## Calculated in-plane Young's modulus and mean nearest-neighbour distance of single layers that contain nitrogen

What follows is a table of 15 single layers that contain nitrogen with their in-plane Young's modulus and mean nearest-neighbour distance, each value calculated with PET-OMAD-S in UPET.

\begin{tabular}{lrr}
\hline
crystal & in-plane Young's modulus (N/m) & mean nearest-neighbour distance (Å) \\
\hline
Pb2BrN & 37.7 & 2.4484 \\
Sn2BrN & 64.6 & 2.3705 \\
Al3P2N & 66.0 & 1.9603 \\
Ga3P2N & 74.0 & 1.9810 \\
Ge2BrN & 76.4 & 2.1654 \\
AlN & 104.9 & 1.8014 \\
GaN & 105.3 & 1.8392 \\
HfNCl & 125.1 & 2.3049 \\
HfBrN & 129.9 & 2.3600 \\
Al3BN4 & 130.6 & 1.6206 \\
AlBN2 & 143.7 & 1.5353 \\
HfIN & 145.2 & 2.4302 \\
B3P2N & 155.8 & 1.5917 \\
AlB3N4 & 181.2 & 1.4958 \\
BN & 260.9 & 1.4454 \\
\hline
\end{tabular}

Of all the crystals in the table, Pb2BrN has the largest mean nearest-neighbour distance, at 2.4484 Å, while BN has the smallest, at 1.4454 Å. The mean nearest-neighbour distance and the in-plane Young's modulus broadly run against each other here, so that a larger mean nearest-neighbour distance usually comes with a lower in-plane Young's modulus. An example that does not follow the pattern is HfIN, whose mean nearest-neighbour distance of 2.4302 Å exceeds the 1.9603 Å of Al3P2N, while the in-plane Young's modulus of HfIN (145.2 N/m) is higher than that of Al3P2N (66.0 N/m). The same happens with HfBrN and Ga3P2N. At 2.3600 Å, HfBrN has a larger mean nearest-neighbour distance than Ga3P2N (1.9810 Å), but its in-plane Young's modulus (129.9 N/m) is still higher than that of Ga3P2N (74.0 N/m). With a mean nearest-neighbour distance of 2.4484 Å, Pb2BrN is almost level with HfIN at 2.4302 Å, but the in-plane Young's modulus is 37.7 N/m for Pb2BrN and 145.2 N/m for HfIN.